Comparison of crystals of space group Pmm2 that contain phosphorus by effective electron mass, density, effective hole mass and mean nearest-neighbour distance

Listed are 10 crystals of space group Pmm2 that contain phosphorus together with their effective electron mass, density, effective hole mass and mean nearest-neighbour distance. The numbers come from calculations with PBEsol, run in VASP.

```
crystal,electron mass (mₑ),density (g/cm³),hole mass (mₑ),mean nearest-neighbour distance (Å)
Al2GaBP4,0.42,2.989,0.3,2.24
Al3Ga3As2P4,0.33,3.697,0.2,2.38
AlGaAsP,0.31,3.910,0.2,2.39
AlGaInP3,0.25,3.851,0.2,2.40
Al4Sb3P,0.21,3.902,0.3,2.53
Al4Sb2AsP,0.16,3.757,0.2,2.49
AlGa5As4P2,0.07,4.676,0.1,2.41
Al2In4As3P3,0.06,4.615,0.1,2.50
Ga2In2AsP3,0.05,4.787,0.1,2.43
Ga3As2P,0.05,4.958,0.1,2.40
```

Looking down the table, you will see that a smaller effective electron mass mostly comes with a higher density, although not in every case. A case that breaks the pattern is AlGaAsP. Its density of 3.910 g/cm³ is higher than the 3.757 g/cm³ of Al4Sb2AsP, and yet its effective electron mass, at 0.31 mₑ, is larger than the 0.16 mₑ of Al4Sb2AsP.

With a density of 3.697 g/cm³, Al3Ga3As2P4 is close to Al4Sb2AsP at 3.757 g/cm³. Their effective electron masses are not close, though, at 0.33 mₑ and 0.16 mₑ. If you separate out the 7 crystals that contain arsenic, their mean density comes to 4.343 g/cm³. The remaining crystals have a mean of 3.581 g/cm³. The highest density in the table belongs to Ga3As2P, at 4.958 g/cm³. At the other end, Al2GaBP4 has the lowest density, at 2.989 g/cm³.